**Computed density and mean nearest-neighbour distance for a set of crystals of space group R-3m**

The density and mean nearest-neighbour distance shown for these 19 crystals of space group R-3m are calculated values, obtained with CHGNet 0.3.0 in the chgnet package.

| crystal | density (g/cm³) | mean nearest-neighbour distance (Å) |
|---|---|---|
| B6P | 2.588 | 1.768 |
| GaCuO2 | 6.030 | 1.903 |
| CaNi4O8 | 4.201 | 1.940 |
| CuAg7O4 | 6.809 | 2.038 |
| Sc3BN4 | 4.289 | 2.102 |
| Hf2Ti3N5 | 9.063 | 2.171 |
| NaRhO2 | 5.861 | 2.175 |
| Th2Co17 | 9.964 | 2.446 |
| Nb7Ni6 | 8.720 | 2.569 |
| YFe3 | 6.944 | 2.588 |
| NiPd | 10.233 | 2.626 |
| CoPd | 10.191 | 2.652 |
| In4CoAu | 8.973 | 2.691 |
| AuPd | 15.045 | 2.842 |
| GeSnSe2 | 5.769 | 2.873 |
| Ti | 4.552 | 2.895 |
| HgZnTe2 | 8.060 | 2.933 |
| MgZnTe2 | 5.614 | 2.935 |
| RbSmTe2 | 5.116 | 3.311 |

No clear link between mean nearest-neighbour distance and density emerges from these rows. With mean nearest-neighbour distances of 2.842 Å and 2.895 Å, AuPd and Ti are almost level in mean nearest-neighbour distance, but not in density, where they reach 15.045 g/cm³ and 4.552 g/cm³. At the top stands RbSmTe2, whose mean nearest-neighbour distance of 3.311 Å is the largest in the table. At the other end lies B6P, at 1.768 Å.